For 14 crystals of space group Cmm2 that contain oxygen, the lattice parameter a and density were calculated with SevenNet-0 in SevenNet 0.13.0. The results are given in the following table. The mean atomic mass is not a calculated result. It follows directly from the chemical formula.

```
crystal     mean atomic mass (u)  a (Å)  density (g/cm³)
HfTi2Pb3O9                 69.32   5.62             8.35
CuSn2O3                    58.16   5.43             5.40
SiGeSn2O8                  38.84   6.46             6.05
Hf2TaVO8                   59.74   6.76             8.14
ZrHfTi2O8                  41.12   6.74             5.76
TiSiSn2O8                  36.78   6.52             5.60
TaVRu2O8                   46.84   6.62             6.98
ZrTi2GeO8                  32.30   6.57             4.82
HfTi2VO8                   37.76   6.57             5.61
HfTi2MoO8                  41.51   6.67             5.94
HfTi2NbO8                  41.26   6.71             5.89
Hf2TiSiO8                  46.74   6.55             7.06
ZrGeSn2O8                  44.11   6.72             6.08
TaNb2VO8                   45.47   6.80             6.23
```

The lattice parameter a ranges from 5.43 Å for CuSn2O3 to 6.80 Å for TaNb2VO8. The lattice parameter a and the density of these crystals do not appear to be related in any clear way. Despite closely similar values of lattice parameter a (6.57 Å for HfTi2VO8, 6.55 Å for Hf2TiSiO8), the density is 5.61 g/cm³ for HfTi2VO8 and 7.06 g/cm³ for Hf2TiSiO8. Not every crystal considered here is necessarily one that can be made. Calculations of this kind do not decide that, and some of the crystals exist only on paper.